### Bismuth-doped crystals and their substitution energy and distance to the site's neighbours

We consider 10 bismuth-doped crystals. Their substitution energy and distance to the site's neighbours were calculated with UPET at the PET-OMat-S level and are listed below.

| crystal | crystal structure | defect | substitution energy (eV) | mean distance to neighbours (Å) |
|---|---|---|---|---|
| In2SbAs | P3m1 | Bi-doped, cell of 36 atoms | 0.4 | 2.9039 |
| Ba2SrPt3Sb3 | R32 | Bi-doped, cell of 36 atoms | 0.6 | 2.7729 |
| Ge7Sn | P3m1 | Bi-doped, cell of 32 atoms | 0.6 | 2.7501 |
| Sb4Te3Se3 | – | Bi-doped, sheet, cell of 20 atoms | 0.9 | 3.0263 |
| Si | Ia-3 | Bi-doped, cell of 64 atoms | 1.3 | 2.7138 |
| ZrHfGe2O8 | I-4 | Bi-doped, cell of 24 atoms | 3.4 | 2.1409 |
| MgHfAl2O6 | Imm2 | Bi-doped, cell of 40 atoms | 5.0 | 2.3796 |
| Ta3Nb5N8 | Pm | Bi-doped, cell of 32 atoms | 6.0 | 2.4057 |
| KMgF3 | cubic perovskite | Bi-doped, cell of 35 atoms | 6.6 | 2.3205 |
| HfTi3C3N | R3m | Bi-doped, cell of 32 atoms | 8.1 | 2.3993 |

As the distance to the site's neighbours increases, the substitution energy mostly decreases. Compare Bi-doped HfTi3C3N with Bi-doped ZrHfGe2O8. The distance to the site's neighbours is larger for Bi-doped HfTi3C3N (2.3993 Å, against 2.1409 Å), while the substitution energy of Bi-doped HfTi3C3N is higher (8.1 eV, against 3.4 eV). With distance to the site's neighbours values of 2.3796 Å and 2.3993 Å, Bi-doped MgHfAl2O6 and Bi-doped HfTi3C3N are close in this respect. Their substitution energies, 5.0 eV and 8.1 eV, are not. The distance to the site's neighbours ranges from 2.1409 Å for Bi-doped ZrHfGe2O8 to 3.0263 Å for Bi-doped Sb4Te3Se3.

Here the defects are neutral, and the energies are for atoms exchanged with the pure elements.